# Crystals that contain arsenic: band gap and formation energy

17 crystals that contain arsenic are listed below with their band gap and formation energy. All values were calculated with r2SCAN+D3(BJ) in GPAW 26.7.0.

```
crystal	structure	band gap (eV)	formation energy (eV/atom)
Al2AsN	P3m1	0.0	-0.448
Li2AuAs	Heusler	0.0	-0.529
Lu2Bi2AsCl	P3m1	0.0	-0.748
W4As4I3Br	Pm	0.0	0.102
ZrPtAs2Cl2	P2/m	0.0	-0.623
AsS	rock salt	0.0	0.192
WAsBr	Pm	0.0	-0.035
AsS	wurtzite	0.0	0.395
Cd2AsI	R3m	0.2	-0.393
As2Te2S	Cm	0.3	-0.004
AlB3As2N2	Imm2	0.3	-0.076
Ga3SbAs2	I-4m2	0.6	-0.341
Ga3AlAs4	P3m1	1.2	-0.472
As2Se3	P2_1/c	1.5	-0.132
As4TeSeS4	Imm2	1.7	-0.029
AlAs	zinc blende	1.8	-0.606
SbAsI6	R3	2.2	-0.565
```

Sorting by the band gap gives no recognizable order in the formation energy. The 4 crystals that contain sulfur have a mean formation energy of 0.139 eV/atom, the others one of -0.374 eV/atom.